Results for crystals of four elements: volume per atom, elastic constant C44 and Poisson's ratio

Below you will find volume per atom, elastic constant C44 and Poisson's ratio of 7 crystals of four elements. The numbers come from MACE-MPA-0 calculations run in MACE.

| crystal | structure | volume per atom (Å³) | C44 (GPa) | Poisson's ratio |
|---|---|---|---|---|
| In2CdSnO6 | P-6m2 | 14.439 | 34.3 | 0.4146 |
| NaScPBr | R3m | 24.159 | 13.7 | 0.2644 |
| TiTaSiC | R3m | 13.530 | 54.0 | 0.3372 |
| ZrHfAlN3 | P3m1 | 10.988 | 103.1 | 0.2945 |
| LaLuSc2O6 | P-3m1 | 14.187 | 80.0 | 0.3139 |
| LiSn2BiO6 | R3 | 12.969 | 52.0 | 0.2829 |
| Ca3Li3CdPb | R-3m | 28.023 | 7.8 | 0.3107 |

Of all the crystals listed, In2CdSnO6 has the highest Poisson's ratio (0.4146) and NaScPBr the lowest (0.2644). Knowing the Poisson's ratio of a crystal here tells you little about its elastic constant C44. LaLuSc2O6 and Ca3Li3CdPb have nearly the same Poisson's ratio (0.3139 and 0.3107), but their values for elastic constant C44 differ clearly: 80.0 GPa against 7.8 GPa.

Whether all of these crystals can be made is not something these calculations reveal, and some of them have only been described on paper.